Films that contain selenium: calculated minimum direct gap, surface energy and electron affinity

All entries in the table below, the minimum direct gap, surface energy and electron affinity of 13 films that contain selenium, are results of calculations with PBEsol performed in VASP.

\begin{tabular}{lrrrrr}
\hline
crystal & crystal structure & film & minimum direct gap (eV) & surface energy (J/m²) & electron affinity (eV) \\
\hline
LaSeF(11-20) & P6\_3/mmc & 8.4 Å & 1.969 & 0.8 & 3.0 \\
ZnBeCdSe3(11-20) & P3m1 & 4.0 Å & 2.516 & 0.3 & 3.5 \\
Zn2CdSeS2(11-20) & P3m1 & 3.9 Å & 2.423 & 0.3 & 3.6 \\
Zn5TeSe2S2(100) & Imm2 & 6.0 Å & 1.441 & 0.4 & 3.8 \\
SrAlGaSe4(101) & P4/nbm & 12.0 Å & 1.838 & 0.6 & 3.9 \\
Cd4Te2SeS(010) & Cm & 6.6 Å & 1.470 & 0.3 & 4.0 \\
Cd3TeSeS(11-20) & P3m1 & 6.5 Å & 1.532 & 0.3 & 4.0 \\
AlCuSe2(110) & I-42d & 7.9 Å & 1.593 & 0.5 & 4.0 \\
ZnCd4Se2S3(100) & Imm2 & 6.2 Å & 1.747 & 0.4 & 4.1 \\
Mg2ZnHgSe4(010) & Cm & 8.4 Å & 1.805 & 0.3 & 4.2 \\
Hg5Se4S(11-20) & R3m & 6.5 Å & 0.704 & 0.2 & 4.6 \\
Hg5TeSe2S2(100) & Imm2 & 6.5 Å & 0.478 & 0.2 & 4.6 \\
Cd3Hg3TeSe2S3(10-10) & P31m & 19.3 Å & 0.402 & 0.2 & 5.0 \\
\hline
\end{tabular}

Of the crystals in the table, Cd3Hg3TeSe2S3(10-10) has the largest electron affinity, at 5.0 eV, and LaSeF(11-20) the smallest, at 3.0 eV. As a rule, crystals with a larger electron affinity tend to have a smaller minimum direct gap, though the tendency is not strict.

A counterexample is provided by Mg2ZnHgSe4(010) and Zn5TeSe2S2(100). With an electron affinity of 4.2 eV, Mg2ZnHgSe4(010) lies above Zn5TeSe2S2(100) at 3.8 eV, but its minimum direct gap, at 1.805 eV, is larger than the 1.441 eV found for Zn5TeSe2S2(100). A useful split is between the 4 crystals that contain mercury and the others. The mean electron affinity is 4.6 eV for the former and 3.8 eV for the latter.